Results for crystals that contain germanium: density and volume per atom

For this sheet I ran PET-OMAD-S calculations in UPET on 9 crystals that contain germanium. The table gives the resulting density and volume per atom.

| crystal | structure | density (g/cm³) | volume per atom (Å³) |
|---|---|---|---|
| Pt4SiGe3 | I4mm | 13.80 | 15.4 |
| HfNiGe2 | Pmn2_1 | 10.15 | 15.6 |
| TaGeC2 | P6_3mc | 8.81 | 13.1 |
| SrPd2Ge2 | I4/mmm | 7.64 | 19.4 |
| TiVGe2 | Cmmm | 6.88 | 14.7 |
| ScGeBiTe4 | I-4m2 | 6.48 | 30.6 |
| WGePbO6 | P2 | 5.00 | 20.6 |
| SiGe7 | P-43m | 4.98 | 22.4 |
| SiGe2Sb4 | P2_1/m | 4.93 | 31.7 |

In most cases, the crystal with the higher density has the smaller volume per atom. The tendency does not hold for Pt4SiGe3 and TaGeC2: although the density of Pt4SiGe3 (13.80 g/cm³) is higher than that of TaGeC2 (8.81 g/cm³), the volume per atom of Pt4SiGe3 (15.4 Å³) is larger than that of TaGeC2 (13.1 Å³). Pt4SiGe3 is denser than TaGeC2 although it has the larger volume per atom, because its atoms are heavier on average: 128 u against 69 u. Likewise, HfNiGe2 has a higher density than TiVGe2 (10.15 g/cm³ against 6.88 g/cm³), but I find its volume per atom to be larger: 15.6 Å³ against 14.7 Å³. The mean atomic mass explains this. For HfNiGe2 it is 96 u, for TiVGe2 only 61 u, which outweighs the larger volume per atom of HfNiGe2 and makes HfNiGe2 the denser crystal. For SiGe7 the density is 4.98 g/cm³, for SiGe2Sb4 it is 4.93 g/cm³, nearly the same value. The volume per atom, in contrast, is 22.4 Å³ for SiGe7 and 31.7 Å³ for SiGe2Sb4. Among these crystals, the density of Pt4SiGe3 is highest, at 13.80 g/cm³, while that of SiGe2Sb4 is lowest, at 4.93 g/cm³.